Calculated minimum direct gap, electron affinity and ionisation energy for films with (11-20) faces that contain phosphorus

None of the values in this table are measured. The minimum direct gap, electron affinity and ionisation energy of these 8 films with (11-20) faces that contain phosphorus come from r2SCAN+D3(BJ) calculations carried out in GPAW. The crystal structures were relaxed beforehand with a different method, PBEsol.

```
crystal,crystal structure,film,minimum direct gap (eV),electron affinity (eV),ionisation energy (eV)
AlP(11-20),wurtzite,3.9 Å,2.74,3.687,6.237
GaAlP2(11-20),R3m,7.7 Å,1.99,4.258,5.863
Al3AsP2(11-20),P3m1,9.8 Å,1.33,4.641,5.834
AlInP2(11-20),R3m,8.0 Å,2.04,4.057,5.790
Al2GaAs2P(11-20),P3m1,5.9 Å,0.70,5.021,5.604
BeSiP2(11-20),R3m,10.8 Å,1.09,5.120,5.481
In2AsP(11-20),P3m1,8.4 Å,1.67,3.809,5.472
Ga3As2P(11-20),P3m1,5.9 Å,0.85,4.875,5.378
```

Compare minimum direct gap and electron affinity and you find that the larger the minimum direct gap, the smaller the electron affinity, in most but not all cases. GaAlP2(11-20) and In2AsP(11-20) run against this: GaAlP2(11-20) has the larger minimum direct gap (1.99 eV against 1.67 eV), yet its electron affinity is larger (4.258 eV against 3.809 eV).